Results for phosphorus-doped crystals that contain sulfur: distance to the site's neighbours, change in volume per atom and maximum gap near the Fermi level

The table below lists the distance to the site's neighbours, change in volume per atom and maximum gap near the Fermi level of 12 phosphorus-doped crystals that contain sulfur, as calculated with PBE+D3(BJ) in VASP.

\begin{tabular}{lrrrrr}
\hline
crystal & crystal structure & defect & mean distance to neighbours (Å) & change in volume (\%) & max. gap near the Fermi level (eV) \\
\hline
Sn4Se5S3 & Cm & P-doped, cell of 24 atoms & 2.61 & -2.915 & 0.274 \\
ZrS2 & CdI2 type & P-doped, cell of 27 atoms & 2.58 & -1.563 & 0.338 \\
HfSnS4 & P3m1 & P-doped, cell of 24 atoms & 2.57 & -1.591 & 0.581 \\
HfS2 & CdI2 type & P-doped, cell of 27 atoms & 2.56 & -1.591 & 0.518 \\
HfSeS & P3m1 & P-doped, +1.5\% biaxial strain in the (0001) plane, cell of 27 atoms & 2.56 & -1.587 & 0.490 \\
WS2 & P6\_3/mmc & P-doped, cell of 24 atoms & 2.42 & -0.818 & 0.614 \\
MoS2 & P6\_3/mmc & P-doped, +1\% biaxial strain in the (0001) plane, cell of 24 atoms & 2.41 & -1.775 & 0.382 \\
WMoSeS3 & P3m1 & P-doped, cell of 24 atoms & 2.41 & -1.450 & 0.626 \\
W3MoSe4S4 & P-6m2 & P-doped, cell of 36 atoms & 2.40 & -0.967 & 0.457 \\
MoSeS & P6\_3mc & P-doped, cell of 24 atoms & 2.40 & -1.113 & 0.303 \\
Al4TeSeS2 & P3m1 & P-doped, cell of 32 atoms & 2.34 & -0.911 & 0.628 \\
SiS2 & Ibam & P-doped, cell of 36 atoms & 2.24 & -0.412 & 1.607 \\
\hline
\end{tabular}

The data indicate that change in volume per atom and distance to the site's neighbours tend to move in opposite directions. A larger change in volume per atom is mostly accompanied by a smaller distance to the site's neighbours. One exception is P-doped ZrS2, compared with P-doped MoS2. Although the change in volume per atom of P-doped ZrS2 is larger (-1.563 % against -1.775 %), its distance to the site's neighbours (2.58 Å) is larger than that of P-doped MoS2 (2.41 Å). Of the crystals in the table, P-doped Sn4Se5S3 has the largest distance to the site's neighbours, at 2.61 Å, and P-doped SiS2 has the smallest, at 2.24 Å.